## Table of band gaps for crystals of space group P3m1

For 20 crystals of space group P3m1, the band gaps given here were calculated with HSE06, using VASP. The crystal structures had been relaxed with r2SCAN+D3(BJ) before these calculations. Unlike the other columns, the mean atomic mass comes from the formula alone and not from the calculations.

| crystal | band gap (eV) | mean atomic mass (u) |
|---|---|---|
| ZnAu2SiH8 | 0.000 | 41.29 |
| Al4Se3S | 1.915 | 47.11 |
| ZrTiSeS3 | 0.680 | 52.37 |
| Zn3In2S6 | 0.836 | 56.19 |
| TiSnSeS3 | 0.802 | 56.95 |
| HfTiS4 | 1.117 | 59.10 |
| Zn2PBr | 0.759 | 60.41 |
| GeSnSeS3 | 0.585 | 61.08 |
| GeSeS | 0.731 | 61.22 |
| ZrHfS4 | 1.757 | 66.33 |
| HfSnS4 | 2.009 | 70.91 |
| SnSeS | 1.650 | 76.58 |
| Zr2HfSe3S3 | 1.317 | 77.11 |
| ScInSe3 | 1.808 | 79.34 |
| W2Mo2Se3S5 | 0.772 | 79.73 |
| ScAlTe3 | 0.820 | 90.95 |
| HfSeS | 1.421 | 96.51 |
| Sn2TeSe3 | 0.000 | 100.32 |
| Sn4Te3Se5 | 0.000 | 104.37 |
| ScInTe3 | 0.840 | 108.52 |

The band gap does not follow the mean atomic mass in any clear way here. Averaged over the 4 crystals that contain tellurium, the band gap is 0.415 eV, compared with 1.135 eV for the rest. A similar mean atomic mass does not mean a similar band gap here: ScInSe3 and W2Mo2Se3S5 have mean atomic masses of 79.34 u and 79.73 u, but band gaps of 1.808 eV and 0.772 eV.